Here we compare 10 films that contain sulfur. For each one the table gives the band gap, ionisation energy and surface energy. The values come from PBE calculations in Quantum ESPRESSO.

| crystal | crystal structure | film | band gap (eV) | ionisation energy (eV) | surface energy (J/m²) |
|---|---|---|---|---|---|
| SiS2(110) | I-42d | 12.0 Å | 2.453 | 6.767 | 0.562 |
| NaS(10-10) | P-62m | 17.7 Å | 0.351 | 3.756 | 0.432 |
| Li2ScBiS4(010) | C2/m | 3.8 Å | 2.868 | 5.817 | 0.365 |
| ZnS(10-10) | wurtzite | 6.7 Å | 2.363 | 6.034 | 0.354 |
| Pb3SeS2(100) | C2/m | 19.3 Å | 0.478 | 4.494 | 0.322 |
| MgZn2CdS4(11-20) | P3m1 | 4.0 Å | 2.878 | 6.327 | 0.312 |
| CdPb3S4(11-20) | R-3m | 8.3 Å | 1.640 | 4.885 | 0.199 |
| CdHgSeS(11-20) | P3m1 | 6.5 Å | 1.453 | 5.832 | 0.194 |
| Sn2SeS(100) | Pmn2_1 | 4.1 Å | 0.894 | 4.913 | 0.193 |
| CdS(11-20) | NiAs type | 3.8 Å | 1.912 | 6.326 | 0.113 |

SiS2(110) has the highest surface energy in the table, at 0.562 J/m². CdS(11-20) has the lowest, at 0.113 J/m². We find no clear link between the surface energy and the band gap in these crystals. The 4 crystals that contain cadmium have a mean surface energy of 0.205 J/m². The others have a mean of 0.371 J/m².